For 12 crystals that contain silicon, the formation energy and density of states near the Fermi level were calculated with LDA using VASP 6.6.1, and the results are collected in the table below. Unlike the other columns, the mean atomic mass requires no calculation, as it is fixed by the formula.

| crystal | formation energy (eV/atom) | DOS within 0.2 eV of the Fermi level (states/eV per atom) | mean atomic mass (u) |
|---|---|---|---|
| Ga2PdSi2 (P-3m1) | -0.0143 | 0.26 | 60.41 |
| NiPt2RuSi2 (R-3m) | -0.0845 | 0.91 | 101.02 |
| PdPtRu2Si2 (P-6m2) | -0.3517 | 0.63 | 93.30 |
| TaSiGe (Fdd2) | -0.3724 | 0.35 | 93.89 |
| NiSi (P2_13) | -0.5050 | 0.32 | 43.39 |
| Co2NiSi2 (P3m1) | -0.5066 | 0.72 | 46.55 |
| Ni3RuSi3Ge (Pm) | -0.5570 | 0.24 | 54.25 |
| Co2PtSi6 (P-3m1) | -0.5773 | 0.25 | 53.50 |
| CoPdSi (P-62m) | -0.5794 | 0.84 | 64.48 |
| CoNi2PtSi2 (P3m1) | -0.5827 | 0.51 | 71.26 |
| NiPdPt2Si4 (Pm) | -0.6625 | 0.26 | 83.45 |
| Nb2NiSi2 (Immm) | -0.7786 | 0.29 | 60.14 |

Sorting by formation energy does not bring the density of states near the Fermi level into any recognisable order. Of the crystals listed, Ga2PdSi2 has the highest formation energy (-0.0143 eV/atom) and Nb2NiSi2 the lowest (-0.7786 eV/atom).